## Calculated Poisson's ratio and bulk modulus of crystals that contain boron

For 12 crystals that contain boron, the Poisson's ratio and bulk modulus were computed with PET-MAD-S 1.6 using UPET, and the results are collected in the following table.

```
crystal           Poisson's ratio  bulk modulus (GPa)
In2BAsN2 (Imm2)             0.333              122.44
YB2 (P6/mmm)                0.142              137.84
B5Sb3As8 (Pm)               0.245               29.35
SrB6 (Pm-3m)                0.183              132.04
AlGaB2N4 (P3m1)             0.273              260.03
AlB2P3 (I-4m2)              0.198              126.58
LaRu3B2 (P6/mmm)            0.300              185.15
Ga2BSbP2 (P1)               0.208               85.23
B4As2PN (R3m)               0.286              169.80
InB3P4 (P-43m)              0.255              130.07
Sc2B3N5 (C2)                0.270              206.51
GaB5P6 (P31m)               0.176              152.11
```

The lowest Poisson's ratio was calculated for YB2, 0.142, whereas In2BAsN2 reaches the highest Poisson's ratio in the set, 0.333. No clear relation between Poisson's ratio and bulk modulus is apparent in this table. Separating the 4 crystals that contain nitrogen from the others gives mean Poisson's ratios of 0.290 and 0.213, respectively.